## Shear modulus, maximum zone-centre phonon frequency without LO shift and transverse speed of sound for a set of crystals of three elements

Calculated with PET-OMat-S in UPET 0.3.1, the shear modulus, maximum zone-centre phonon frequency without LO shift and transverse speed of sound of 13 crystals of three elements are collected in the table below. No calculation is behind the mean atomic mass. It is fixed by the formula.

| crystal | structure | shear modulus (GPa) | mean atomic mass (u) | max. phonon at Γ, no LO shift (cm⁻¹) | transverse speed of sound (km/s) |
|---|---|---|---|---|---|
| Nb3CN2 | Immm | 144 | 53 | 704.69 | 4.29 |
| Ta5CrC6 | C2/m | 160 | 86 | 688.13 | 3.51 |
| AlCoNi2 | R3m | 76 | 51 | 357.26 | 3.23 |
| VGaC2 | P6_3mc | 50 | 36 | 837.80 | 3.19 |
| Hf3Sn3N8 | R-3m | 80 | 72 | 771.72 | 3.02 |
| TaNbSi2 | Immm | 77 | 83 | 378.17 | 2.98 |
| TiW3N2 | Imm2 | 110 | 105 | 563.96 | 2.78 |
| In8AsN7 | Fmm2 | 47 | 68 | 516.48 | 2.68 |
| BaZn2B2 | I4/mmm | 39 | 58 | 422.25 | 2.67 |
| Ni4PdPt2 | R3m | 78 | 104 | 273.64 | 2.43 |
| Ga2PtRu | P4/mmm | 60 | 109 | 234.15 | 2.19 |
| Ba2CaN2 | I4/mmm | 18 | 69 | 436.69 | 2.09 |
| AlNi4Ge3 | Im-3m | 19 | 60 | 275.78 | 1.54 |

Of all entries, Nb3CN2 has the highest transverse speed of sound at 4.29 km/s, while AlNi4Ge3 has the lowest at 1.54 km/s. Shear modulus and transverse speed of sound tend to rise together here, with some exceptions. Compare TiW3N2 with AlCoNi2. The shear modulus of TiW3N2 is higher (110 GPa against 76 GPa), yet its transverse speed of sound (2.78 km/s) is lower than that of AlCoNi2 (3.23 km/s). Comparing Ni4PdPt2 with VGaC2 gives another exception. The shear modulus is higher for Ni4PdPt2 (78 GPa, compared with 50 GPa for VGaC2), yet the transverse speed of sound of Ni4PdPt2 is lower (2.43 km/s, compared with 3.19 km/s for VGaC2). Of the crystals in the table, 3 contain carbon. Their mean transverse speed of sound is 3.66 km/s, compared with 2.56 km/s for the remainder.